Below are the elastic constant C33, band gap, density and Young's modulus of 8 crystals of space group P-42_1m. They were calculated with r2SCAN. The program was the unnamed code.

\begin{tabular}{lrrrr}
\hline
crystal & C33 (GPa) & band gap (eV) & density (g/cm³) & Young's modulus (GPa) \\
\hline
Lu2Si3N4O3 & 308.95 & 3.106 & 6.519 & 256.16 \\
TiRuO4 & 341.00 & 0.000 & 5.649 & 267.89 \\
SnSiO4 & 594.11 & 2.906 & 5.944 & 355.70 \\
La2Si3N4O3 & 253.27 & 3.287 & 4.975 & 226.50 \\
HfSnO4 & 434.61 & 3.353 & 8.090 & 263.88 \\
HfGeO4 & 503.90 & 3.264 & 7.997 & 313.07 \\
GeSnO4 & 507.42 & 1.848 & 6.633 & 301.18 \\
AlGaTeO6 & 486.85 & 2.456 & 5.916 & 324.58 \\
\hline
\end{tabular}

As a rule, a higher elastic constant C33 goes with a higher Young's modulus in this table. GeSnO4 and AlGaTeO6 go against this tendency. The elastic constant C33 of GeSnO4 is higher, at 507.42 GPa against 486.85 GPa. Yet its Young's modulus is lower, at 301.18 GPa against 324.58 GPa. Consider the 3 crystals that contain tin. Their elastic constant C33 has a mean of 512.05 GPa. The other crystals have a mean elastic constant C33 of 378.79 GPa. No crystal in the table has an elastic constant C33 above that of SnSiO4, which is 594.11 GPa. None has an elastic constant C33 below that of La2Si3N4O3, which is 253.27 GPa.